# Surface energy and density of states near the Fermi level across a set of films with (001) faces

In the following table, 11 films with (001) faces are compared by their surface energy and density of states near the Fermi level. These values come from calculations with PBE in GPAW.

| crystal | crystal structure | film | surface energy (J/m²) | DOS within 0.2 eV of the Fermi level (states/eV per atom) |
|---|---|---|---|---|
| Na(001) | Pm-3n | 4.1 Å | 0.25 | 1.0 |
| CuS2(001) | Pa-3 | 5.8 Å | 0.35 | 0.8 |
| Li(001) | fcc | 8.6 Å | 0.48 | 0.5 |
| BaZn2(001) | Imma | 10.2 Å | 0.56 | 0.9 |
| Ga4Ni3(001) | C2/m | 4.6 Å | 1.02 | 0.7 |
| ZrTe(001) | Pnma | 3.5 Å | 1.06 | 1.8 |
| RuO2(001) | rutile | 7.8 Å | 1.65 | 0.5 |
| PtW(001) | Pmma | 15.0 Å | 2.20 | 0.8 |
| Ta(001) | bcc | 13.3 Å | 2.48 | 1.0 |
| WSi2(001) | I4/mmm | 11.7 Å | 2.49 | 0.5 |
| RhRu(001) | C2/m | 13.8 Å | 2.50 | 1.3 |

For this set of crystals, the surface energy does not follow the density of states near the Fermi level in any obvious way.